This table collects the band gap and mean nearest-neighbour distance of 17 single layers that contain sulfur. The values come from PBEsol calculations carried out in VASP.

| crystal | band gap (eV) | mean nearest-neighbour distance (Å) |
|---|---|---|
| Ta3Te5S | 0.000 | 2.6297 |
| Ta3Se4S2 | 0.000 | 2.5092 |
| Nb2CrS6 | 0.000 | 2.3713 |
| Ta2Sn2Se7S | 0.000 | 2.5673 |
| Zr4TeSe4S3 | 0.275 | 2.6131 |
| Cd2SeS | 0.214 | 2.6704 |
| MoSnS4 | 0.000 | 2.4289 |
| Sb2As2Te4SeS | 0.506 | 2.7296 |
| TaWTe3S | 0.000 | 2.5818 |
| TaWSe2S2 | 0.000 | 2.4564 |
| VTeS | 0.000 | 2.4459 |
| In2Sb6TeSe6S5 | 0.814 | 2.6770 |
| Nb2Pt2Te4SeS3 | 0.000 | 2.5173 |
| Nb2TeS3 | 0.000 | 2.5004 |
| Mo3Te3SeS2 | 1.297 | 2.5176 |
| ReW2MoS8 | 0.000 | 2.3870 |
| TaWS4 | 0.000 | 2.4148 |

Crystals with a larger mean nearest-neighbour distance tend to have a larger band gap as well. The trend does not hold for Ta3Te5S against Mo3Te3SeS2. Although Ta3Te5S has a larger mean nearest-neighbour distance, 2.6297 Å compared with 2.5176 Å, its band gap of 0.000 eV is smaller than the 1.297 eV of Mo3Te3SeS2.

Ta3Se4S2 and Mo3Te3SeS2 are close in mean nearest-neighbour distance, at 2.5092 Å and 2.5176 Å, yet well apart in band gap, at 0.000 eV and 1.297 eV. Sb2As2Te4SeS shows the largest mean nearest-neighbour distance of the set, 2.7296 Å, and Nb2CrS6 the smallest, 2.3713 Å.